### Calculated band gaps of crystals of three elements

The following table reports calculated band gaps for 16 crystals of three elements, obtained with HSE06@PBE in GPAW. Structural relaxation had been carried out separately with PBEsol before the properties were computed. The column for the mean atomic mass contains values derived from the chemical formulae, not from the calculations.

```
crystal      structure  band gap (eV)  mean atomic mass (u)
KAlTe2          I4/mcm           2.35                  80.3
Ag6ICl5           Cmmm           1.94                  79.3
PtSnS4            Imma           1.58                  73.7
HfNF      half-Heusler           5.52                  70.5
Ag2WO4          spinel           3.23                  66.2
Si6Ge7Sn            C2           1.06                  56.8
Na5InSe4        P2_1/m           2.29                  54.6
Ca2Ta2O7         Fd-3m           4.32                  50.4
Al3AsP2             Cc           2.20                  36.3
SrHF      half-Heusler           5.86                  35.9
InBO3             R-3c           4.70                  34.7
NaNbO3             R3m           4.12                  32.8
Si3SnO8             P3           5.32                  27.6
Mg3ZnF8           Immm           8.12                  24.2
Si3GeO8           Fmm2           6.65                  23.7
NaGaH4        P4_2/nmc           4.73                  16.1
```

The largest band gap in the table belongs to Mg3ZnF8 (8.12 eV) and the smallest band gap to Si6Ge7Sn (1.06 eV). The band gap and the mean atomic mass are inversely correlated: where the band gap is larger, the mean atomic mass is usually lower. Comparing KAlTe2 and Si6Ge7Sn shows a deviation from this behaviour, since KAlTe2 combines a larger band gap (2.35 eV against 1.06 eV) with a mean atomic mass that is higher (80.3 u against 56.8 u). Averaged over the 3 crystals that contain fluorine, the band gap is 6.50 eV, against 3.42 eV for the others.